The table lists the mean nearest-neighbour distance and formation energy of 8 crystals that contain strontium, calculated with PBEsol in VASP. The column for mean atomic mass comes from the formula, not from the calculations.

<table>
<tr><th>crystal</th><th>structure</th><th>mean nearest-neighbour distance (Å)</th><th>mean atomic mass (u)</th><th>formation energy (eV/atom)</th></tr>
<tr><td>K5BaSrSb3</td><td>I-4m2</td><td>3.550</td><td>78.57</td><td>−0.589</td></tr>
<tr><td>SrAs</td><td>P-62m</td><td>2.850</td><td>81.27</td><td>−1.078</td></tr>
<tr><td>SrAg4BiAs</td><td>R3m</td><td>2.823</td><td>114.71</td><td>−0.257</td></tr>
<tr><td>BaSrGa2As2</td><td>Pm</td><td>2.799</td><td>85.71</td><td>−0.718</td></tr>
<tr><td>BaSrLi2Br6</td><td>P4/mmm</td><td>2.736</td><td>71.83</td><td>−1.936</td></tr>
<tr><td>SrCaH4</td><td>Pmn2_1</td><td>2.337</td><td>21.96</td><td>−0.595</td></tr>
<tr><td>SrCd2O3</td><td>Cmmm</td><td>2.235</td><td>60.07</td><td>−1.459</td></tr>
<tr><td>BaSrWMoO6</td><td>P4mm</td><td>2.145</td><td>60.07</td><td>−2.514</td></tr>
</table>

The mean nearest-neighbour distance is largest for K5BaSrSb3, at 3.550 Å, and smallest for BaSrWMoO6, at 2.145 Å. Crystals with a higher mean atomic mass mostly have a larger mean nearest-neighbour distance as well. The tendency does not hold for SrAg4BiAs and K5BaSrSb3. Although SrAg4BiAs has a higher mean atomic mass (114.71 u against 78.57 u), its mean nearest-neighbour distance of 2.823 Å is smaller than the 3.550 Å of K5BaSrSb3.